For 7 crystals of space group P-6c2 that contain oxygen, the maximum atomic spin moment and band gap on the k-point mesh were calculated with r2SCAN in VASP 6.6.1. The values are given below. Geometries: relaxed earlier with PBE+U. A gap below 0.1 eV counts as zero. Unlike the other columns, the mean atomic mass is fixed by the formula.

| crystal | mean atomic mass (u) | max. spin moment of an atom (μB) | gap on the k-point mesh (eV) |
|---|---|---|---|
| KNiN3O9 | 20.27 | 1.7 | 2.41 |
| RbVSi3O9 | 26.05 | 0.0 | 1.64 |
| BaCr4O9 | 34.95 | 2.9 | 0.00 |
| BaVGe3O9 | 39.30 | 1.0 | 0.64 |
| BaMn3SnO9 | 40.35 | 2.9 | 0.51 |
| RbTaMn3O9 | 41.09 | 2.9 | 0.41 |
| RbVSn3O9 | 45.47 | 0.0 | 1.77 |

KNiN3O9 has the largest band gap on the k-point mesh (2.41 eV) and BaCr4O9 the smallest band gap on the k-point mesh (0.00 eV). The band gap on the k-point mesh and the maximum atomic spin moment tend to move in opposite directions. Against the tendency, the maximum atomic spin moment of KNiN3O9 is larger than that of RbVSi3O9 (1.7 μB against 0.0 μB), although KNiN3O9 has the larger band gap on the k-point mesh (2.41 eV against 1.64 eV).